We ran PW91 calculations in VASP 6.6.1 for 9 crystals that contain ruthenium. The table shows the resulting density of states near the Fermi level and mean nearest-neighbour distance.

```
crystal	structure	DOS within 0.2 eV of the Fermi level (states/eV per atom)	mean nearest-neighbour distance (Å)
RuW	P4/mmm	1.02	2.7563
TaRu	CsCl type	1.57	2.7517
MgRu2	cubic Laves	1.33	2.7208
AlRu	CsCl type	0.82	2.6037
LaRu2Si2	I4/mmm	0.44	2.5716
Al2Ru	P4/mmm	0.36	2.5488
Al4NiRhRu2	R-3m	0.19	2.5482
RuSi2	fluorite	0.78	2.4623
Ta2RuN3	P-6	0.69	2.0640
```

Compare the mean nearest-neighbour distance and density of states near the Fermi level columns. Mostly, where the mean nearest-neighbour distance is larger, the density of states near the Fermi level is higher too. The trend is not strict. For LaRu2Si2 the mean nearest-neighbour distance is 2.5716 Å, for RuSi2 it is 2.4623 Å. So LaRu2Si2 has the larger mean nearest-neighbour distance. But the density of states near the Fermi level of LaRu2Si2 (0.44 states/eV per atom) is lower than that of RuSi2 (0.78 states/eV per atom). The mean nearest-neighbour distance is largest for RuW (2.7563 Å) and smallest for Ta2RuN3 (2.0640 Å).